### Young's modulus and minimum direct gap of crystals of two elements

This table gives 10 crystals of two elements with their Young's modulus and minimum direct gap, calculated in SIESTA with PW91.

```
crystal  structure  Young's modulus (GPa)  minimum direct gap (eV)
MgO          Pm-3n                  83.22                      2.9
CrSi2       P6_422                 351.77                      0.5
SrCl2     fluorite                  37.06                      5.7
CsF      rock salt                  29.81                      5.7
HfO2      I4_1/amd                 117.73                      4.6
Mg3P2        P-3m1                  72.33                      1.7
KF       rock salt                  44.81                      6.1
Li3As        Fm-3m                  72.34                      2.2
OsSi         P2_13                 215.19                      0.6
Si3Ge5       P-43m                 128.67                      0.6
```

Minimum direct gap is largest for KF (6.1 eV) and smallest for CrSi2 (0.5 eV). A larger minimum direct gap generally goes with a lower Young's modulus here, though not in every case. Compare HfO2 and Mg3P2. HfO2 has a larger minimum direct gap (4.6 eV vs 1.7 eV), but its Young's modulus is higher: 117.73 GPa vs 72.33 GPa. The 3 crystals that contain silicon have a mean minimum direct gap of 0.6 eV, the rest 4.1 eV.